**Calculated work function and density of states near the Fermi level of films with (0001) faces**

The table holds calculated work function and density of states near the Fermi level of 8 films with (0001) faces. Method: optB88-vdW. Program: CP2K. Before these calculations, the structures had been relaxed with PBEsol.

\begin{tabular}{lrrrr}
\hline
crystal & crystal structure & film & work function (eV) & DOS within 0.2 eV of the Fermi level (states/eV per atom) \\
\hline
Pd2Pt(0001) & P-3m1 & 20.2 Å & 5.5 & 1.872 \\
Ru3Re(0001) & P6\_3/mmc & 6.4 Å & 5.2 & 0.774 \\
GaRu3(0001) & P6\_3/mmc & 10.8 Å & 5.0 & 1.323 \\
Zr3Nb3Al2(0001) & – & 10 Å, Nb at the surface & 4.5 & 1.123 \\
Li3Al2(0001) & R-3m & 14.0 Å & 4.4 & 0.430 \\
Zr3Hf3Al2(0001) & – & 10 Å, Hf at the surface & 4.4 & 1.452 \\
Zr3Al(0001) & – & 10 Å, Zr at the surface & 4.3 & 1.496 \\
Na3Zr3Al2(0001) & – & 10 Å, Na at the surface & 3.4 & 0.939 \\
\hline
\end{tabular}

No clear link between the density of states near the Fermi level and the work function appears here. Pd2Pt(0001) has the largest work function in the table, 5.5 eV. The smallest work function belongs to Na3Zr3Al2(0001), with 3.4 eV.